CHGNet 0.3.0 calculations in the chgnet package gave the bulk modulus and mean nearest-neighbour distance listed here for 14 crystals of space group R3m.

```
crystal	bulk modulus (GPa)	mean nearest-neighbour distance (Å)
Fe3AsO7	90	1.8309
TiZnNi3SiO8	136	1.8467
TiZn3NiSiO8	163	1.8529
Al2O3	209	1.8822
Fe3SbO7	87	1.9142
NiBiO3	80	2.0038
MgCd2CuO4	93	2.0419
MgCd2CoO4	88	2.0463
LuCrFeO4	126	2.0488
MgZnCd2O4	95	2.0516
AlIn3N4	118	2.0715
GaIn3N4	107	2.0967
MgCd2HgO4	91	2.1495
ScIn3N4	106	2.1607
```

There is no clear link between bulk modulus and mean nearest-neighbour distance here.